## Summary of calculated change in volume per atom and distance to the site's neighbours in point defects in crystals that contain tantalum

For 12 point defects in crystals that contain tantalum, the table gives the change in volume per atom and distance to the site's neighbours. These are calculated values, obtained with PET-OMat-S in UPET.

| crystal | crystal structure | defect | change in volume (%) | mean distance to neighbours (Å) |
|---|---|---|---|---|
| TaNO | P2_1/c | 25% S | 10.491 | 2.4483 |
| LaTi2TaO8 | I-4m2 | Sb-doped, cell of 36 atoms | 1.846 | 1.9716 |
| TaNbAl6 | Cmmm | Cd-doped, cell of 32 atoms | 1.079 | 2.8723 |
| Ta2C | CdI2 type | B-doped, cell of 27 atoms | 0.607 | 2.2300 |
| Ta3NbC2 | P2/m | 6.25% B | 0.272 | 2.2362 |
| LiTaO3 | R3c | W-doped, cell of 40 atoms | 0.038 | 2.0042 |
| Ta2Si | I4/mcm | Mn-doped, cell of 24 atoms | −0.002 | 2.5894 |
| Ta4AlC3 | P6_3/mmc | 4.17% Ti | −0.309 | 2.2231 |
| TaNb3N4 | P-6m2 | Mo-doped, cell of 32 atoms | −0.467 | 2.2123 |
| TaMo | Cmmm | 6.25% Fe | −0.825 | 2.7704 |
| Na2TaNbO6 | R3 | Mn-doped, cell of 30 atoms | −0.884 | 2.2982 |
| HfTaC2 | R-3m | V-doped, cell of 28 atoms | −1.035 | 2.2221 |

Of all the crystals listed, TaNO with 25% S has the largest change in volume per atom (10.491 %) and V-doped HfTaC2 the smallest (−1.035 %). Knowing the distance to the site's neighbours of a crystal here tells you little about its change in volume per atom. If we split the table, the 4 crystals that contain oxygen come to a mean change in volume per atom of 2.873 %, compared with −0.085 % for the remaining ones.